## Change in volume per atom, maximum gap near the Fermi level and distance to the site's neighbours across point defects in crystals that contain silicon

Each row is one of 11 point defects in crystals that contain silicon, with its calculated change in volume per atom, maximum gap near the Fermi level and distance to the site's neighbours. The method was PBE, and the program was Quantum ESPRESSO.

| crystal | crystal structure | defect | change in volume (%) | max. gap near the Fermi level (eV) | mean distance to neighbours (Å) |
|---|---|---|---|---|---|
| SiGe3O8 | P2/m | 16.7% Al | -0.4 | 2.412 | 1.9033 |
| Si3GeSn2N8 | Pm | 12.5% C | 2.2 | 0.610 | 1.9566 |
| SiSn3O8 | R-3 | F-doped, cell of 24 atoms | 7.1 | 0.284 | 2.2330 |
| SiC | Imm2 | P-doped, +2.25% biaxial strain in the (110) plane, cell of 32 atoms | 1.3 | 0.682 | 2.2023 |
| Si2GeN4 | Pm | 12.5% Sb | 4.6 | 1.662 | 2.0699 |
| ZnSiN2 | R3m | Al-doped, −1.6% biaxial strain in the (0001) plane, cell of 28 atoms | 0.3 | 1.035 | 1.7982 |
| Mg2SiGeN4 | Pc | O-doped, cell of 32 atoms | 1.4 | 2.649 | 2.0418 |
| LuYSi2O7 | C2 | 4.76% N | 0.6 | 3.425 | 1.7126 |
| Hf3Si3N8 | R3 | C-doped, cell of 28 atoms | -0.1 | 1.563 | 1.9197 |
| HfSiO4 | Cmmm | 25% P | 18.0 | 0.307 | 2.3563 |
| Si4GeC5 | I-4m2 | Sb-doped, cell of 50 atoms | 1.1 | 1.367 | 2.0865 |

- Where the distance to the site's neighbours is larger, the maximum gap near the Fermi level is mostly smaller.
- Compare O-doped Mg2SiGeN4 with Al-doped ZnSiN2. The distance to the site's neighbours is 2.0418 Å for O-doped Mg2SiGeN4 and 1.7982 Å for Al-doped ZnSiN2. The maximum gap near the Fermi level is 2.649 eV and 1.035 eV. So O-doped Mg2SiGeN4 has the larger distance to the site's neighbours and yet the larger maximum gap near the Fermi level.
- Here too the tendency fails. The distance to the site's neighbours of Sb-doped Si4GeC5 (2.0865 Å) is larger than that of Si3GeSn2N8 with 12.5% C (1.9566 Å), but the maximum gap near the Fermi level of Sb-doped Si4GeC5 (1.367 eV) is larger than that of Si3GeSn2N8 with 12.5% C (0.610 eV).
- LuYSi2O7 with 4.76% N has the largest maximum gap near the Fermi level in the table, 3.425 eV. F-doped SiSn3O8 has the smallest maximum gap near the Fermi level, 0.284 eV.